Below are minimum optical phonon frequency and density for 19 crystals of space group R-3m. All values come from LDA calculations run in SIESTA.

| crystal | min. optical phonon at Γ (cm⁻¹) | density (g/cm³) |
|---|---|---|
| MgZnS2 | 77.94 | 2.9 |
| TlBiS2 | 52.30 | 7.7 |
| AgSn2As2 | 60.76 | 7.3 |
| GeSnTe2 | −45.55 | 6.5 |
| As2S3 | 82.67 | 4.3 |
| NaN3 | 140.65 | 2.0 |
| MgGa2Se4 | 33.43 | 4.8 |
| AuIrS2 | 72.67 | 10.2 |
| LiYTe2 | 97.77 | 5.4 |
| SrZrN2 | 112.44 | 6.1 |
| TlBiTe2 | 54.09 | 8.4 |
| MgSn | 121.48 | 5.1 |
| KCd4P3 | 44.46 | 5.4 |
| GaCuO2 | 123.88 | 6.5 |
| MgPbS2 | 94.97 | 5.8 |
| CsCd4P3 | 41.63 | 5.8 |
| NaAs3 | −95.31 | 3.2 |
| AuIrTe2 | 48.83 | 10.0 |
| AuIrSe2 | 56.45 | 10.5 |

The table shows no clear relation between minimum optical phonon frequency and density. Going down the group in the series AuIrS2 72.67 cm⁻¹, AuIrSe2 56.45 cm⁻¹, AuIrTe2 48.83 cm⁻¹, the minimum optical phonon frequency falls at each step. Any negative value among the phonon frequencies marks an imaginary mode, which indicates that the structure is not stable in this arrangement.